Films that contain sulfur: minimum direct gap and electron affinity

This memo covers 9 films that contain sulfur. Their minimum direct gap and electron affinity were calculated with Quantum ESPRESSO 7.5 using PBE, and the results are tabulated below.

| crystal | crystal structure | film | minimum direct gap (eV) | electron affinity (eV) |
|---|---|---|---|---|
| NiPt3S4(110) | Pmmm | 9.0 Å | 0.2 | 5.13 |
| GaCuS2(110) | I-42d | 5.7 Å | 1.3 | 4.46 |
| BiS2(001) | C2/m | 13.2 Å | 1.4 | 3.87 |
| ZnAlInS4(11-20) | R3m | 7.9 Å | 1.5 | 4.38 |
| ZnHgS2(11-20) | R3m | 6.0 Å | 1.5 | 4.41 |
| Zn4CdTeS4(010) | R3m | 8.0 Å | 1.7 | 3.88 |
| Lu2Sc2SO5(001) | – | 12 Å, S at the surface | 1.7 | 4.16 |
| Hf2S3O(001) | P2_1 | 19.7 Å | 1.7 | 3.72 |
| PbSO3(010) | P2_1/m | 5.4 Å | 3.4 | 2.94 |

- The largest electron affinity belongs to NiPt3S4(110) (5.13 eV) and the smallest to PbSO3(010) (2.94 eV).
- Crystals whose minimum direct gap is larger mostly show a smaller electron affinity.
- This does not hold for every pair. Lu2Sc2SO5(001) has the larger minimum direct gap (1.7 eV against 1.4 eV for BiS2(001)), yet its electron affinity is larger: 4.16 eV against 3.87 eV.
- For the 3 entries that contain oxygen, the mean electron affinity is 3.61 eV. The remaining entries have a mean of 4.36 eV.